Calculated band gap and electron affinity for films that contain gallium

We report the band gap and electron affinity of 16 films that contain gallium. All values were computed with LDA in SIESTA 5.4.2. Structural relaxation preceded these calculations and used PBEsol.

| crystal | crystal structure | film | band gap (eV) | electron affinity (eV) |
|---|---|---|---|---|
| ScGaN2(11-20) | R3m | 9.9 Å | 1.720 | 2.6 |
| Al5GaN6(10-10) | P31m | 9.4 Å | 2.915 | 3.2 |
| AlGa4As3P2(100) | I-4m2 | 3.9 Å | 1.658 | 3.9 |
| AlGaAsN(11-20) | P3m1 | 7.0 Å | 0.965 | 4.0 |
| AlGaInSb3(010) | Imm2 | 8.9 Å | 0.628 | 4.1 |
| GaAlP2(11-20) | P3m1 | 11.5 Å | 1.415 | 4.1 |
| Ga2AsP(11-20) | R3m | 7.8 Å | 1.045 | 4.2 |
| Ga2Se3(010) | Cc | 5.8 Å | 1.347 | 4.3 |
| GaCuS2(11-20) | P3m1 | 7.5 Å | 1.181 | 4.3 |
| GaTlTe2(101) | I4/mcm | 10.5 Å | 0.454 | 4.4 |
| GaInP2(11-20) | P3m1 | 6.0 Å | 1.007 | 4.6 |
| Ga2AsCl(100) | Pmn2_1 | 6.0 Å | 0.659 | 4.8 |
| Al2GaIn2As5(010) | Cm | 6.2 Å | 0.306 | 4.9 |
| Ga3In2P5(11-20) | R3m | 5.9 Å | 0.428 | 5.0 |
| AlGa4InAs6(010) | Cm | 6.1 Å | 0.251 | 5.1 |
| Al2GaAs2P(11-20) | P3m1 | 5.9 Å | 0.306 | 5.2 |

Crystals with a larger electron affinity tend to have a smaller band gap. The trend is not strict. Ga2Se3(010) and AlGaAsN(11-20) run against this trend. Ga2Se3(010) has the larger electron affinity (4.3 eV against 4.0 eV). Yet its band gap is larger (1.347 eV against 0.965 eV).